Crystals of space group Amm2: lattice parameter b and minimum direct gap

For 9 crystals of space group Amm2, I calculated the lattice parameter b and minimum direct gap with PBE+U, using SIESTA 5.4.2. The values are collected below.

\begin{tabular}{lrr}
\hline
crystal & b (Å) & minimum direct gap (eV) \\
\hline
TiSnPb2O6 & 7.8566 & 1.66 \\
Ta3VO10 & 7.0773 & 2.10 \\
Ba2TiPbO6 & 6.0510 & 0.69 \\
Mg2CrSeO8 & 5.5394 & 2.60 \\
Mg2CrSO8 & 5.4075 & 2.75 \\
BaTiO3 & 5.7307 & 2.40 \\
Ta3VS10 & 8.3662 & 0.53 \\
Ba2TiSnO6 & 5.8757 & 1.85 \\
Ba2ZrTiO6 & 5.9057 & 2.94 \\
\hline
\end{tabular}

At the upper end of the minimum direct gap values is Ba2ZrTiO6 with 2.94 eV. At the lower end is Ta3VS10 with 0.53 eV. As a rule, though not without exceptions, a larger minimum direct gap goes together with a smaller lattice parameter b in this table. Compare Ba2ZrTiO6 with Mg2CrSeO8. The minimum direct gap is 2.94 eV for Ba2ZrTiO6 and 2.60 eV for Mg2CrSeO8, so it is larger for Ba2ZrTiO6, yet the lattice parameter b of Ba2ZrTiO6, 5.9057 Å, is larger than the 5.5394 Å of Mg2CrSeO8.